# Computed Poisson's ratio, Debye temperature and volume per atom for crystals of space group P4/mmm

Below are 13 crystals of space group P4/mmm with their Poisson's ratio, Debye temperature and volume per atom. All values were calculated with SevenNet-l3i5 using SevenNet.

\begin{tabular}{lrrr}
\hline
crystal & Poisson's ratio & elastic Debye temperature (K) & volume per atom (Å³) \\
\hline
BaAl4Si3 & 0.3995 & 190.3 & 21.6 \\
MnCdTe2 & 0.3086 & 205.0 & 26.9 \\
AlCu2Rh & 0.3666 & 337.5 & 13.1 \\
BaTaAsO2 & 0.2863 & 367.4 & 17.9 \\
Ca6SiSnO2 & 0.2616 & 391.1 & 21.9 \\
Ni5SiAs & 0.3508 & 394.4 & 12.0 \\
BaTaPO2 & 0.2695 & 417.4 & 17.2 \\
RbLaRu2O6 & 0.3316 & 438.1 & 12.9 \\
FeCoNi6 & 0.3157 & 464.5 & 10.9 \\
Mn2CrGaN & 0.2910 & 522.9 & 10.8 \\
Zr3HfN4 & 0.2901 & 539.8 & 12.1 \\
Ca3MnO4 & 0.2535 & 587.1 & 13.5 \\
Ca2TiVO6 & 0.3188 & 624.7 & 11.6 \\
\hline
\end{tabular}

Among these, MnCdTe2 has the largest volume per atom (26.9 Å³) and Mn2CrGaN has the smallest volume per atom (10.8 Å³). The volume per atom and the Debye temperature mostly move in opposite directions, so a larger volume per atom usually means a lower Debye temperature. Not every pair fits. The volume per atom of Ca3MnO4 is larger than that of Ni5SiAs (13.5 Å³ against 12.0 Å³), and still the Debye temperature of Ca3MnO4 is higher (587.1 K against 394.4 K). Ca6SiSnO2 breaks the pattern too when set against AlCu2Rh. Its volume per atom is larger (21.9 Å³ compared with 13.1 Å³), but the Debye temperature of Ca6SiSnO2 (391.1 K) is higher than that of AlCu2Rh (337.5 K). Although the volume per atom of BaAl4Si3 (21.6 Å³) is close to that of Ca6SiSnO2 (21.9 Å³), the Debye temperature is quite different: 190.3 K for BaAl4Si3 and 391.1 K for Ca6SiSnO2.